Mean nearest-neighbour distance and lattice parameter b of crystals of space group Pm that contain silicon

All of the numbers in the following table come from calculations with rSCAN, run in VASP. They give the mean nearest-neighbour distance and lattice parameter b of 6 crystals of space group Pm that contain silicon.

| crystal | mean nearest-neighbour distance (Å) | b (Å) |
|---|---|---|
| HfTi2Ni2Si3 | 2.38 | 3.688 |
| HfTi3Si3Ge | 2.52 | 3.685 |
| Pt4SiGe3 | 2.46 | 3.668 |
| Ni2PdPtSi2Ge2 | 2.35 | 3.483 |
| Ni2PtIrSi2Ge2 | 2.34 | 3.445 |
| CoNi2PtSi2Ge2 | 2.31 | 3.418 |

Reading down the column, we find that the lattice parameter b is largest for HfTi2Ni2Si3, at 3.688 Å, and smallest for CoNi2PtSi2Ge2, at 3.418 Å. The lattice parameter b and the mean nearest-neighbour distance generally go up together here: where the lattice parameter b is larger, the mean nearest-neighbour distance is usually larger too. Not every pair follows the trend, however. HfTi2Ni2Si3 has a larger lattice parameter b than HfTi3Si3Ge, with 3.688 Å compared with 3.685 Å, but its mean nearest-neighbour distance of 2.38 Å is smaller than the 2.52 Å of HfTi3Si3Ge.